Reading a table of crystals of space group P1 that contain antimony: lattice parameter c, Poisson's ratio and lattice parameter b

We begin with a table of 9 crystals of space group P1 that contain antimony, giving the lattice parameter c, Poisson's ratio and lattice parameter b of each as calculated with PET-OMAD-S in the program UPET 0.3.1.

```
crystal,c (Å),Poisson's ratio,b (Å)
AlGa10SbP12,10.2713,0.33,7.7773
Zn2SnPbSb2As2,8.6003,0.32,7.5158
AlGa2In3Sb6,8.5683,0.30,7.7178
Al3Ga2InSb6,8.4128,0.28,7.5688
TaNbSb2,8.2447,0.30,7.3786
Ga4In2Sb3AsP2,7.3015,0.28,7.2672
Ga7Sb3As3P,7.1238,0.25,7.1197
Ga4In2SbAs3P2,7.1198,0.28,7.1000
Ga7Sb3As2P2,7.0822,0.26,7.0755
```

The lattice parameter c and the lattice parameter b broadly rise together: the crystals with a larger lattice parameter c are, for the most part, those with a larger lattice parameter b. This does not hold for every pair. Although the lattice parameter c of Zn2SnPbSb2As2 (8.6003 Å) is larger than that of AlGa2In3Sb6 (8.5683 Å), the lattice parameter b of Zn2SnPbSb2As2 is smaller: 7.5158 Å against 7.7178 Å. Taking the 3 crystals that contain aluminium on their own, we find a mean lattice parameter c of 9.0841 Å. For the remainder the mean is 7.5787 Å.